The table below lists outward shift of the neighbours, maximum shift of a host atom and defect formation energy for 9 aluminium vacancies. All values were calculated with PBE in the unnamed code.

```
crystal	crystal structure	defect	mean outward shift of neighbours (Å)	max. shift of a host atom (Å)	defect formation energy (eV)
Al4Cu3	C2/m	Al vacancy (next to 7 Al and 5 Cu), cell of 34 atoms	-0.04	0.27	0.6
Al4Ni3	C2/m	Al vacancy (site 1 of 2), cell of 34 atoms	-0.07	0.16	2.4
Al2Os	I4/mmm	Al vacancy, −1.6% biaxial strain in the (001) plane, cell of 26 atoms	-0.02	0.17	2.3
GaAlN2	Cm	Al vacancy (site 1 of 2), −3.6% biaxial strain in the (100) plane, cell of 31 atoms	0.20	0.27	8.8
Sc2AlGaO6	R3	Al vacancy, cell of 39 atoms	0.25	0.35	11.3
ZnAlInO4	R3m	Al vacancy, cell of 48 atoms	0.31	0.37	10.5
GaAlP2	R3m	Al vacancy, cell of 27 atoms	0.02	0.57	2.9
Al2CuIr	Cmme	Al vacancy (12-fold site), cell of 31 atoms	-0.05	0.27	2.1
MnAl2O4	spinel	Al vacancy, cell of 55 atoms	0.29	0.29	6.4
```

As a general tendency, the outward shift of the neighbours is larger in crystals whose maximum shift of a host atom is larger. For the Al vacancy in GaAlP2 and the Al vacancy in MnAl2O4 the pattern is reversed: the Al vacancy in GaAlP2 leads in maximum shift of a host atom (0.57 Å against 0.29 Å), yet its outward shift of the neighbours is smaller (0.02 Å against 0.29 Å). The maximum shift of a host atom is largest for the Al vacancy in GaAlP2 (0.57 Å) and smallest for the Al vacancy in Al4Ni3 (0.16 Å).

The defects carry no charge, and their energies are taken relative to the pure elements as the source and sink of atoms.